## Computed Poisson's ratio, Debye temperature and elastic constant C44 across crystals that contain gold

Using VASP 6.6.1 with PBEsol, we computed the Poisson's ratio, Debye temperature and elastic constant C44 for a set of 9 crystals that contain gold, listed in the table that follows.

```
crystal        structure  Poisson's ratio  elastic Debye temperature (K)  C44 (GPa)
ZrGaAu      half-Heusler             0.32                          283.6         66
ZrAlAu      half-Heusler             0.30                          316.1         66
MnZn2Au           P4/mmm             0.35                          271.7         65
TiInAu      half-Heusler             0.33                          266.0         57
InCu4Au            F-43m             0.36                          269.6         52
In2NiCu2Au          P3m1             0.37                          257.4         34
Au2Pb        cubic Laves             0.40                          147.2         27
Na2AuSn            F-43m             0.33                          186.3         23
LaAu           CsCl type             0.39                          146.2         21
```

The Debye temperature spans from 146.2 K for LaAu up to 316.1 K for ZrAlAu. The Debye temperature and the elastic constant C44 follow each other fairly well. A higher Debye temperature usually means a higher elastic constant C44. An exception to this trend shows up with InCu4Au and TiInAu. Although InCu4Au has the higher Debye temperature of the two (269.6 K against 266.0 K), its elastic constant C44 is lower, at 52 GPa against 57 GPa.